**Calculated work function and surface energy for films with (110) faces**

We calculate the work function and surface energy of 20 films with (110) faces with r2SCAN, using the unnamed code, and collect the results below.

| crystal | crystal structure | film | work function (eV) | surface energy (J/m²) |
|---|---|---|---|---|
| LaC2(110) | I4/mmm | 14.0 Å | 2.241 | 0.66 |
| Ac(110) | fcc | 11.7 Å | 2.729 | 0.70 |
| ZrN(110) | rock salt | 19.3 Å | 2.777 | 2.80 |
| SrZn2Ag(110) | P4/mmm | 9.7 Å | 2.933 | 0.36 |
| Th(110) | fcc | 10.5 Å | 2.988 | 1.36 |
| La2BiTe(110) | I4_1/amd | 9.2 Å | 3.064 | 0.86 |
| LaInCu2(110) | Heusler | 7.2 Å | 3.198 | 1.02 |
| Li(110) | bcc | 9.7 Å | 3.282 | 0.50 |
| Ti(110) | fcc | 11.5 Å | 3.292 | 2.02 |
| SrCu2N2(110) | P2/m | 10.0 Å | 3.504 | 0.17 |
| PbBi(110) | P4/mmm | 10.0 Å | 3.721 | 0.34 |
| ScHfCu2(110) | P4/mmm | 11.3 Å | 3.819 | 1.65 |
| Sc2CN(110) | P4/mmm | 6.9 Å | 4.220 | 1.36 |
| Al3NiRu(110) | I4mm | 4.3 Å | 4.668 | 1.80 |
| Al2CoRu(110) | P4/mmm | 10.3 Å | 4.796 | 2.44 |
| BeSnSb2(110) | I-42d | 6.4 Å | 4.868 | 0.69 |
| Al4GaCo5(110) | P4/mmm | 6.0 Å | 4.877 | 2.32 |
| MgHgS2(110) | P4/mmm | 8.1 Å | 4.988 | 0.35 |
| Pt(110) | fcc | 9.7 Å | 5.228 | 2.05 |
| AuO(110) | P2_1/c | 7.8 Å | 6.435 | 1.18 |

The table shows no clear relation between the surface energy and the work function. The surface energy hardly separates Ti(110) (2.02 J/m²) from Pt(110) (2.05 J/m²), while the work function does: 3.292 eV against 5.228 eV. The work function ranges from 2.241 eV for LaC2(110) up to 6.435 eV for AuO(110). Crystals that contain lanthanum, 3 in all, average 2.834 eV in work function, against 4.066 eV for the remainder.